The following table holds 13 films that contain titanium. For each of them the density of states near the Fermi level, work function and surface energy were calculated with PBEsol, and the program used was ABINIT.

| crystal | crystal structure | film | DOS within 0.2 eV of the Fermi level (states/eV per atom) | work function (eV) | surface energy (J/m²) |
|---|---|---|---|---|---|
| Ti2C(11-20) | R-3m | 4.6 Å | 1.206 | 3.314 | 3.149 |
| TiSi(001) | Pnma | 9.9 Å | 0.841 | 4.151 | 2.683 |
| TiRu2(001) | I4_1/amd | 17.6 Å | 1.244 | 4.693 | 2.673 |
| TiNbMo2(010) | Imm2 | 8.8 Å | 1.092 | 4.518 | 2.643 |
| TiWSi2(100) | Imm2 | 4.6 Å | 0.651 | 4.124 | 2.375 |
| Ti2AlMo(110) | Heusler | 11.1 Å | 0.967 | 4.478 | 2.268 |
| Ti2SiC(100) | Imm2 | 5.9 Å | 0.947 | 4.145 | 2.267 |
| TiSi2(100) | Fddd | 4.8 Å | 0.621 | 3.954 | 2.227 |
| TiWSi4(110) | F222 | 4.0 Å | 0.593 | 4.289 | 2.179 |
| TiC(001) | rock salt | 8.6 Å | 0.164 | 4.530 | 1.913 |
| Hf2TiC3(010) | Immm | 9.0 Å | 0.164 | 4.257 | 1.888 |
| TiAl2(001) | I4_1/amd | 12.1 Å | 0.474 | 4.340 | 1.761 |
| ZrTiC2(010) | Pmmn | 6.8 Å | 0.190 | 4.174 | 1.760 |

The surface energy is highest for Ti2C(11-20), at 3.149 J/m², and lowest for ZrTiC2(010), at 1.760 J/m². As a rule of thumb, a higher density of states near the Fermi level goes with a higher surface energy in this table, with some exceptions. TiNbMo2(010) and TiSi(001) go against the tendency. Although the density of states near the Fermi level of TiNbMo2(010) is higher (1.092 states/eV per atom versus 0.841 states/eV per atom), its surface energy is lower than that of TiSi(001) (2.643 J/m² versus 2.683 J/m²).